## Maximum atomic spin moments, calculated for crystals that contain oxygen

This brief covers 9 crystals that contain oxygen. Their maximum atomic spin moments were calculated with PBE, run in VASP. Mean atomic masses are given for reference and follow from the formulae.

```
crystal,max. spin moment of an atom (μB),mean atomic mass (u)
Ce2TeO2 (I4/mmm),0.93,88
Gd2O3 (Ia-3),6.77,72
BaRu2PbO6 (P4/mmm),1.06,64
La2MoN2O2 (P-6m2),0.98,62
Ta2FeO6 (P4_2/mnm),3.58,57
BaRu2SnO6 (P4/mmm),1.03,55
Ca4Mn2In2O11 (P4/mmm),2.62,36
Ca2TiMnO6 (P4/mmm),2.60,28
TiVP4O14 (P1),0.97,22
```

Gd2O3 has the largest maximum atomic spin moment (6.77 μB), while Ce2TeO2 has the smallest maximum atomic spin moment (0.93 μB). The mean atomic mass does not follow the maximum atomic spin moment in any clear way here.

Such calculations cannot confirm that all of these crystals can be made. Some have so far existed only on paper.